For this exercise, the density and volume per atom of 7 crystals that contain lanthanum were calculated with PET-MAD-S 1.6+D3(BJ), using UPET 0.3.1, and collected in the table below. Only the mean atomic mass was independent of the calculations, being fixed by the formula of each crystal.

\begin{tabular}{lrrr}
\hline
crystal & density (g/cm³) & mean atomic mass (u) & volume per atom (Å³) \\
\hline
LaLuO3 (Pnma) & 8.41 & 72.4 & 14.293 \\
LaAlO3 (I4/mcm) & 6.66 & 42.8 & 10.673 \\
LaNbO4 (C2/c) & 5.99 & 49.3 & 13.671 \\
NaLaZr2O6 (I-42m) & 5.46 & 44.0 & 13.395 \\
La2Br5Cl (Pm) & 4.93 & 89.1 & 30.029 \\
Li6La2SeC2S (Cm) & 4.21 & 37.9 & 14.924 \\
KLaBr2Cl2 (R3m) & 3.51 & 68.1 & 32.215 \\
\hline
\end{tabular}

When the crystals were compared by volume per atom and by density, a larger volume per atom was mostly matched by a lower density. This did not hold for LaLuO3 and NaLaZr2O6. Although the volume per atom was larger for LaLuO3 (14.293 Å³) than for NaLaZr2O6 (13.395 Å³), the density of LaLuO3 (8.41 g/cm³) was higher than that of NaLaZr2O6 (5.46 g/cm³).

We found LaLuO3 to be denser than NaLaZr2O6 even though its volume per atom was larger. Its mean atomic mass was 72.4 u, compared with 44.0 u for NaLaZr2O6. Because density is the ratio of these two quantities, the heavier atoms of LaLuO3 accounted for the result. Averaged over the 4 crystals that contain oxygen, the volume per atom was 13.008 Å³. The remaining crystals averaged 25.723 Å³. Reading down the column, we found the largest volume per atom for KLaBr2Cl2 (32.215 Å³) and the smallest volume per atom for LaAlO3 (10.673 Å³).

It should be kept in mind that calculations like these do not show whether all of these crystals can be made. Some exist only on paper.